**Computed band gap and volume per atom of crystals that contain gallium**

The table below lists the band gap and volume per atom of 12 crystals that contain gallium. All values were calculated with WC in SIESTA 5.4.2.

```
crystal        structure  band gap (eV)  volume per atom (Å³)
GaIn5SbAs4P           Cm          0.000                  28.2
Ga2PN               P3m1          0.000                  15.8
Ga2Se3              R-3c          0.000                  21.9
AlGa2Sb3              Cm          0.194                  29.3
GaTlTeSe            Ima2          0.290                  28.0
Al2Ga3Sb3P2           Cm          0.383                  25.4
Al2GaP3             P3m1          1.435                  20.7
GaN          zinc blende          1.721                  11.5
Al3GaS6               R3          1.798                  17.7
GaN             wurtzite          1.872                  11.5
Al2GaInO6             R3          3.005                   9.9
AlGaO3              C2/m          3.106                  10.2
```

Among the crystals in the table, AlGa2Sb3 has the largest volume per atom, at 29.3 Å³, and Al2GaInO6 has the smallest volume per atom, at 9.9 Å³. A larger band gap is, for the most part, accompanied by a smaller volume per atom.

Al2Ga3Sb3P2 and Ga2PN do not follow the tendency. The band gap is 0.383 eV for Al2Ga3Sb3P2 and 0.000 eV for Ga2PN, so larger for Al2Ga3Sb3P2, while the volume per atom of Al2Ga3Sb3P2 (25.4 Å³) is larger than that of Ga2PN (15.8 Å³). Another exception concerns AlGa2Sb3, whose band gap of 0.194 eV is larger than the 0.000 eV of Ga2Se3, while its volume per atom of 29.3 Å³ is nonetheless larger than the 21.9 Å³ of Ga2Se3. Among the crystals in the table, 3 contain antimony. Their mean volume per atom is 27.6 Å³, compared with 16.4 Å³ for the remainder.